This table holds calculated values, not measured ones: the Debye temperature and longitudinal speed of sound of 17 crystals of two elements, obtained with PBE in CP2K. Unlike the other columns, the mean atomic mass follows from the formula alone.

```
crystal             elastic Debye temperature (K)  longitudinal speed of sound (km/s)  mean atomic mass (u)
TiO2 (P4_2/mnm)                               769                                9.21                 26.62
NbN (I4_1md)                                  797                                8.81                 53.46
GeO2 (Pbcn)                                   695                                7.80                 34.88
YN (rock salt)                                610                                7.46                 51.46
OsO3 (ReO3 type)                              568                                7.29                 59.56
WO3 (P4/nmm)                                  502                                6.35                 57.96
SiO2 (P3_221)                                 573                                6.11                 20.03
ZnO (rock salt)                               463                                6.08                 40.69
PdW (P4/mmm)                                  354                                5.06                145.13
SiGe (NiAs type)                              309                                4.87                 50.36
LaAs (rock salt)                              283                                4.54                106.92
Cu3Ge (Cu3Au type)                            303                                4.50                 65.82
PtGe (CsCl type)                              117                                3.37                133.86
HgS (zinc blende)                             164                                3.16                116.33
HgSe (zinc blende)                            144                                2.83                139.78
Sr5Pb3 (I4/mmm)                               148                                2.61                132.46
ZnPb (CsCl type)                               61                                2.24                136.29
```

I find the highest Debye temperature for NbN, 797 K, and the lowest for ZnPb, 61 K. Crystals with a higher longitudinal speed of sound mostly have a higher Debye temperature as well. PtGe and Sr5Pb3 go against this: with 3.37 km/s against 2.61 km/s, PtGe has the higher longitudinal speed of sound, while its Debye temperature (117 K) is lower than that of Sr5Pb3 (148 K). The mean Debye temperature is 595 K for the 6 crystals that contain oxygen and 299 K for all other crystals here.